For 6 crystals that contain sulfur, we calculated the density and formation energy with rev-vdW-DF2 in CP2K, and the results are collected in the table below.

```
crystal     structure  density (g/cm³)  formation energy (eV/atom)
Ta3WTe7S           Pm              8.7                      -0.356
TaWS4              Cm              7.4                      -1.173
Cd2HgS3        Cmc2_1              5.5                      -0.568
NaCu3Ru2S6       C2/m              4.3                      -0.365
ReWMoS6            Cm              6.9                      -0.871
Sc4Se3S         Pm-3m              4.8                      -1.788
```

Of all entries, Ta3WTe7S has the highest formation energy (-0.356 eV/atom) and Sc4Se3S the lowest (-1.788 eV/atom). In the present data, density and formation energy vary largely independently of each other.